Here are 8 crystals of space group R-3m together with their c-axis Drude plasma energy, c-axis product of resistivity and mean free path and mean nearest-neighbour distance. These values are calculated, not measured: the method is PBEsol, and the program is VASP.

```
crystal	c-axis Drude plasma energy (eV)	c-axis product of resistivity and mean free path (×10⁻¹⁶ Ω m²)	mean nearest-neighbour distance (Å)
InTl	9.3	8.5	3.3680
GaInTe2	6.5	12.8	2.9692
Pt	6.3	5.8	2.7468
NiPt	6.1	5.8	2.6033
ZnBe	5.6	15.4	2.3759
GaHgTe2	5.5	20.0	2.9114
Nb2GaC	4.9	11.8	2.3311
Hf2InC	2.2	66.8	2.4650
```

As a rule, mean nearest-neighbour distance and c-axis Drude plasma energy move together in this table. A larger mean nearest-neighbour distance tends to come with a higher c-axis Drude plasma energy, though not in every case. An exception appears with GaHgTe2 and NiPt. Although GaHgTe2 has the larger mean nearest-neighbour distance (2.9114 Å against 2.6033 Å), its c-axis Drude plasma energy of 5.5 eV is lower than the 6.1 eV of NiPt. Reading down the c-axis Drude plasma energy column, InTl has the highest value at 9.3 eV, and Hf2InC has the lowest at 2.2 eV.